I ran PET-OMAD-S calculations in UPET for 17 crystals of four elements. The table gives their transverse speed of sound and shear modulus. The mean atomic mass is simply taken from the composition.

| crystal | structure | mean atomic mass (u) | transverse speed of sound (km/s) | shear modulus (GPa) |
|---|---|---|---|---|
| GaAgHg2S4 | Pmn2_1 | 88 | 1.68 | 17.9 |
| Sc2CuAgS4 | I-42m | 49 | 1.81 | 12.3 |
| AlGa2In2Sb5 | C222_1 | 100 | 2.07 | 23.2 |
| NaSc2CuTe4 | P4/mmm | 86 | 2.14 | 26.4 |
| TiW2SnS8 | C2/m | 66 | 2.18 | 26.3 |
| Cd2Sn2AsP3 | Cm | 79 | 2.31 | 27.1 |
| AlIn3As3P | Pm | 78 | 2.37 | 28.1 |
| Al3Ga2BSb6 | P3m1 | 80 | 2.42 | 28.9 |
| Al2InBiP2 | Cm | 73 | 2.44 | 28.8 |
| AlTlPN | Pmc2_1 | 69 | 2.51 | 40.0 |
| ZnGa4As4S | R3m | 68 | 2.68 | 36.5 |
| Y2Ga3InN6 | P31m | 49 | 2.72 | 42.4 |
| Mg6SiTe2C | Fm-3m | 44 | 2.80 | 27.4 |
| TiRuWC | P-6m2 | 86 | 2.84 | 93.0 |
| Li2HfMoO6 | R3 | 38 | 3.36 | 68.3 |
| ScAl6GaN8 | P1 | 24 | 5.11 | 95.5 |
| Na2MoSiO6 | R-3 | 27 | 5.40 | 129.7 |

- The highest transverse speed of sound belongs to Na2MoSiO6, with 5.40 km/s. The lowest belongs to GaAgHg2S4, with 1.68 km/s.
- Crystals with a higher transverse speed of sound mostly have a higher shear modulus as well. It is a tendency, not a strict rule.
- Against this, Mg6SiTe2C has a higher transverse speed of sound than Al3Ga2BSb6 (2.80 km/s against 2.42 km/s). Its shear modulus, 27.4 GPa, is lower than that of Al3Ga2BSb6, 28.9 GPa.
- With 2.80 km/s and 2.84 km/s, Mg6SiTe2C and TiRuWC are close in transverse speed of sound. In shear modulus they are not, at 27.4 GPa against 93.0 GPa.